Data set of crystals of space group C2/m: density and mean nearest-neighbour distance

This table lists the density and mean nearest-neighbour distance of 20 crystals of space group C2/m. All values were calculated with MACE-MPA-0 in MACE.

```
crystal     density (g/cm³)  mean nearest-neighbour distance (Å)
TaNbAl2O8               5.9                                 1.96
CoNiRu2Si8              5.4                                 2.33
Mg2Sn3O8                5.3                                 2.06
Na6CdSn2                3.0                                 3.07
In2Si2O7                4.8                                 1.73
Fe2Co5                  8.5                                 2.46
MgZn2Hg2O5              8.6                                 2.15
Ge6TeSe5                5.6                                 2.71
LaY5Ta2O14              6.4                                 2.11
WP2                     9.1                                 2.40
PtIr                   21.6                                 2.70
Cr3W4                  14.7                                 2.61
Mg6ZnSnSe8              4.6                                 2.75
TaMoC2                 11.4                                 2.15
Zr3Ti2N5                6.5                                 2.19
ZrTaC2                 10.2                                 2.26
CsRbLi4I6               3.7                                 3.01
Hf2TaNbC4              11.9                                 2.26
Co3NiSi8                4.9                                 2.32
Hg2Pb3S5                7.8                                 2.79
```

We see no clear connection between the density and the mean nearest-neighbour distance of these crystals. Of the crystals listed, Na6CdSn2 has the largest mean nearest-neighbour distance (3.07 Å) and In2Si2O7 the smallest (1.73 Å).

These results do not establish that every crystal in the set can be made, and some of them exist only on paper.